### Crystals of space group P2_1: calculated shear modulus, transverse speed of sound and volume per atom

The shear modulus, transverse speed of sound and volume per atom in this table belong to 9 crystals of space group P2_1 and result from calculations with MACE-MPA-0 in MACE. You do not need a calculation for the mean atomic mass, since the formula already gives it.

| crystal | mean atomic mass (u) | shear modulus (GPa) | transverse speed of sound (km/s) | volume per atom (Å³) |
|---|---|---|---|---|
| ZrHfTeSO2 | 76.9 | 28.73 | 1.942 | 16.77 |
| YTaO4 | 55.6 | 76.67 | 3.195 | 12.30 |
| TiNbNO3 | 33.8 | 72.74 | 3.718 | 10.66 |
| ScNbO4 | 33.6 | 79.07 | 4.005 | 11.33 |
| ZrNbNO3 | 41.0 | 82.18 | 3.776 | 11.82 |
| HfNbNO3 | 55.6 | 79.93 | 3.169 | 11.60 |
| Al2CoPt | 77.0 | 84.27 | 2.981 | 13.48 |
| MgCd2Se2S | 73.2 | 15.17 | 1.864 | 27.82 |
| HfSiN2O | 50.1 | 32.52 | 2.469 | 15.60 |

As the transverse speed of sound rises, the volume per atom tends to fall. The tendency breaks for YTaO4 and HfNbNO3. With 3.195 km/s against 3.169 km/s, the transverse speed of sound of YTaO4 is higher, yet its volume per atom (12.30 Å³) is larger than that of HfNbNO3 (11.60 Å³). The transverse speed of sound is highest for ScNbO4, at 4.005 km/s, and lowest for MgCd2Se2S, at 1.864 km/s. The 4 crystals that contain niobium have a mean transverse speed of sound of 3.667 km/s. The others average 2.490 km/s. Down one group, the transverse speed of sound follows no steady trend: TiNbNO3 3.718 km/s, ZrNbNO3 3.776 km/s, HfNbNO3 3.169 km/s.